The table lists the Young's modulus and effective electron mass of 8 crystals that contain oxygen, calculated with PBEsol in VASP.

| crystal | structure | Young's modulus (GPa) | electron mass (mₑ) |
|---|---|---|---|
| CaPbO2 | P-6m2 | 93 | 1.04 |
| HfTiSn2O8 | P-1 | 250 | 1.00 |
| ZrHf3O8 | P2/m | 268 | 0.88 |
| NbGaO4 | Cmmm | 251 | 0.59 |
| HfGeO4 | P2/c | 154 | 0.55 |
| CaTiO3 | cubic perovskite | 278 | 0.52 |
| SnTeO4 | Cmmm | 175 | 0.44 |
| ZnTeO4 | P2/c | 161 | 0.22 |

No clear trend connects Young's modulus with effective electron mass in this table. CaTiO3 has the highest Young's modulus in the table, 278 GPa, and CaPbO2 the lowest Young's modulus, 93 GPa.